Change in volume per atom, maximum atomic spin moment and maximum gap near the Fermi level of point defects in crystals that contain oxygen

Each of the 6 point defects in crystals that contain oxygen in this table has its change in volume per atom, maximum atomic spin moment and maximum gap near the Fermi level given, calculated with r2SCAN in VASP.

| crystal | crystal structure | defect | change in volume (%) | max. spin moment of an atom (μB) | max. gap near the Fermi level (eV) |
|---|---|---|---|---|---|
| CaO | rock salt | 12.5% Ge | 12.000 | 0.71 | 0.9 |
| Mg5ZnO6 | C2/m | 10% Cu | 0.334 | 0.64 | 2.0 |
| Sc2SiGeO7 | Cm | 7.14% N | 1.159 | 0.58 | 2.3 |
| TiO2 | I4_1/amd | Mg-doped, cell of 30 atoms | 0.789 | 0.16 | 2.4 |
| ZrO2 | P4_2/nmc | 6.25% Ag | 0.837 | 0.30 | 3.2 |
| MgTiO3 | R3c | In-doped, cell of 40 atoms | 1.991 | 0.14 | 3.6 |

The change in volume per atom ranges from 0.334 % for Mg5ZnO6 with 10% Cu up to 12.000 % for CaO with 12.5% Ge. No clear link between the maximum atomic spin moment and the change in volume per atom shows up in these rows.